**Point defects in crystals that contain silicon: maximum shift of a host atom, outward shift of the neighbours, maximum gap near the Fermi level and defect formation energy**

We calculate the maximum shift of a host atom, outward shift of the neighbours, maximum gap near the Fermi level and defect formation energy of 10 point defects in crystals that contain silicon with PBE, using CP2K, and collect the results in the table below.

```
crystal   crystal structure                                                                      defect  max. shift of a host atom (Å)  mean outward shift of neighbours (Å)  max. gap near the Fermi level (eV)  defect formation energy (eV)
Si3GeO8                  C2                           Ge-on-Si antisite (site 2 of 2), cell of 24 atoms                          0.172                                  0.12                                4.33                           3.9
Si7Ge8Sn                 Pm                           Si-on-Ge antisite (site 7 of 8), cell of 32 atoms                          0.047                                 -0.04                                0.29                           0.0
Si3Ge4Sn               Pmm2                          Sn-on-Ge antisite (next to 4 Si), cell of 32 atoms                          0.135                                  0.13                                0.23                           0.3
SiGe                     Cm                           Ge-on-Si antisite (site 1 of 5), cell of 30 atoms                          0.048                                  0.05                                0.55                           0.0
Si3Pb2C5                 C2                                   C vacancy (site 3 of 3), cell of 29 atoms                          0.264                                  0.17                                0.66                           1.1
Si2GeN4                Imma                                  Si vacancy (4-fold site), cell of 27 atoms                          0.426                                  0.31                                1.32                           9.0
HfSiO4                I-4m2  Si-on-Hf antisite, +1% biaxial strain in the (001) plane, cell of 24 atoms                          0.255                                 -0.25                                5.03                           3.5
SiGeO4               C222_1                                                Si vacancy, cell of 23 atoms                          0.528                                 -0.23                                2.13                          14.0
Si3N4                 I-43d                                                Si vacancy, cell of 27 atoms                          0.153                                  0.13                                3.16                           9.8
Si13Ge3                  Cm                                Si vacancy (site 11 of 13), cell of 31 atoms                          0.817                                  0.19                                0.29                           2.8
```

The maximum gap near the Fermi level ranges from 0.23 eV for the Sn-on-Ge antisite in Si3Ge4Sn to 5.03 eV for the Si-on-Hf antisite in HfSiO4. The maximum gap near the Fermi level mostly increases along with the defect formation energy: a higher defect formation energy usually comes with a larger maximum gap near the Fermi level. The Si vacancy in SiGeO4 departs from this trend: its defect formation energy is higher than that of the Si-on-Hf antisite in HfSiO4 (14.0 eV against 3.5 eV), yet its maximum gap near the Fermi level is smaller (2.13 eV against 5.03 eV). The 3 crystals that contain oxygen have a mean maximum gap near the Fermi level of 3.83 eV, and the others one of 0.93 eV. We consider neutral defects only, and the energies assume atoms exchanged with the pure elements.